Results for crystals that contain antimony: bulk modulus and maximum zone-centre phonon frequency without LO shift

Using SIESTA with PBEsol+D3, we computed the bulk modulus and maximum zone-centre phonon frequency without LO shift of 6 crystals that contain antimony. The table gives the values. The column for mean atomic mass came from the formula alone, not from the calculations.

| crystal | mean atomic mass (u) | bulk modulus (GPa) | max. phonon at Γ, no LO shift (cm⁻¹) |
|---|---|---|---|
| GaIn2Sb3 (I-4m2) | 110.77 | 48.3 | 208 |
| GaInSb2 (P3m1) | 107.02 | 49.4 | 213 |
| BiSbSe3 (R3m) | 113.53 | 52.2 | 200 |
| Al2SbAs (P3m1) | 62.66 | 63.5 | 363 |
| Al3SbAsP (P3m1) | 51.43 | 69.1 | 426 |
| CuSbN2 (I-42d) | 53.33 | 137.6 | 568 |

The highest maximum zone-centre phonon frequency without LO shift in the table was found for CuSbN2, at 568 cm⁻¹. The lowest maximum zone-centre phonon frequency without LO shift was that of BiSbSe3, at 200 cm⁻¹. Crystals with a higher maximum zone-centre phonon frequency without LO shift mostly had a lower mean atomic mass, though not in every case. An exception to this was found in CuSbN2 compared with Al3SbAsP: 568 cm⁻¹ against 426 cm⁻¹ for the maximum zone-centre phonon frequency without LO shift, which is higher for CuSbN2, but 53.33 u against 51.43 u for the mean atomic mass, which is higher for CuSbN2.